**Calculated mean nearest-neighbour distance, density, maximum zone-centre phonon frequency without LO shift and shear modulus of crystals that contain manganese**

The data set covers 21 crystals that contain manganese. Their mean nearest-neighbour distance, density, maximum zone-centre phonon frequency without LO shift and shear modulus are computed values, from MACE-MPA-0 calculations run in MACE 0.3.16.

```
crystal      structure  mean nearest-neighbour distance (Å)  density (g/cm³)  max. phonon at Γ, no LO shift (cm⁻¹)  shear modulus (GPa)
Mn2SiB          Pmn2_1                                2.094              6.1                                567.19                 85.5
Sr2TiMnO6       P4/mmm                                2.102              5.2                                659.07                 93.1
Mn3CoB2           Fmm2                                2.118              7.9                                467.53                163.7
Mn3In2Ru3C2       Pmmm                                2.179              9.0                                555.51                 89.4
TiMnS4          P2_1/c                                2.328              3.9                                297.34                 30.9
Mn3Fe5            Cmm2                                2.409              8.2                                241.89                 85.4
MnFe2Co4Ni5       Pmm2                                2.500              8.6                                249.16                 90.9
MnFeNi6          Fm-3m                                2.517              8.5                                291.61                104.2
Mn2Fe2Ni3Pd       Pmmm                                2.549              8.5                                259.55                 81.1
MnCoSb4           P2/m                                2.566              7.8                                249.27                 45.2
ZrMn4Al8        I4/mmm                                2.577              4.6                                336.74                 73.3
Mn3Al5Cu3Hg       P4mm                                2.589              7.0                                298.72                 34.9
Mn5ZnIr2          Amm2                                2.607             11.7                                229.71                 69.7
TaNbV3Mn           R3m                                2.612              9.0                                246.15                 86.7
Mn2PtRuSb2      Pmn2_1                                2.667             10.0                                200.50                 18.4
Mn6TeSe5           R32                                2.680              5.7                                171.26                 24.9
HfMn         CsCl type                                2.747             12.1                                168.25                 76.8
Mn3CoTe4          C2/m                                2.749              7.0                                155.29                 23.9
MnCoPd6         P4/mmm                                2.750             10.4                                201.32                 61.4
LaMnCu            Imma                                2.862              7.5                                176.06                 16.5
Na2MnSnTe4          Cm                                2.962              5.0                                167.88                  8.9
```

Mn3CoB2 has the highest shear modulus of all entries, at 163.7 GPa. At the other end is Na2MnSnTe4, with 8.9 GPa. In most cases, the entries with a higher shear modulus are those with a smaller mean nearest-neighbour distance. One counter-example is TaNbV3Mn, whose shear modulus of 86.7 GPa is higher than the 30.9 GPa of TiMnS4. Even so, its mean nearest-neighbour distance is larger, at 2.612 Å compared with 2.328 Å. A further case is MnFeNi6, whose shear modulus (104.2 GPa) is higher than that of Mn2SiB (85.5 GPa) but whose mean nearest-neighbour distance (2.517 Å) is larger than that of Mn2SiB (2.094 Å). Mn2SiB and TaNbV3Mn have nearly the same shear modulus (85.5 GPa and 86.7 GPa) but clearly different values of mean nearest-neighbour distance (2.094 Å and 2.612 Å). Averaged over the 3 entries that contain tellurium, the shear modulus is 19.2 GPa, compared with 72.6 GPa for the rest.